Crystals of three elements: band gaps

Listed below are 13 crystals of three elements with their band gaps, as computed with HSE06 in the unnamed code. These calculations used structures relaxed in advance with PBEsol. The column of mean atomic mass depends only on the formula of each crystal, not on the calculations.

| crystal | structure | band gap (eV) | mean atomic mass (u) |
|---|---|---|---|
| TiNiGe | Pnma | 0.000 | 59.7 |
| Cr5Te3S5 | Cm | 0.000 | 61.8 |
| SrHgCl3 | R3c | 0.000 | 78.9 |
| Cu2TeSe | P-6m2 | 0.000 | 83.4 |
| LiAlO2 | R-3m | 8.337 | 16.5 |
| Ca3CdO4 | P4/mmm | 3.277 | 37.1 |
| NaInSe2 | R-3m | 1.859 | 73.9 |
| SrSnO3 | R-3c | 3.508 | 50.9 |
| K6MnCl8 | Fm-3m | 4.986 | 38.2 |
| YTaO4 | P2_1 | 4.704 | 55.6 |
| Ga3PO7 | R3m | 5.364 | 32.0 |
| Sr2MnO4 | I4/mmm | 2.394 | 42.0 |
| MgV2O6 | Amm2 | 3.629 | 24.7 |

Averaged over the 7 crystals that contain oxygen, the band gap is 4.459 eV. Over the other crystals it is 1.141 eV. The mean atomic mass tends to fall as the band gap rises across the table. Contrary to this tendency, the mean atomic mass of YTaO4 (55.6 u) is higher than that of Ca3CdO4 (37.1 u), even though the band gap of YTaO4 (4.704 eV) is larger than that of Ca3CdO4 (3.277 eV).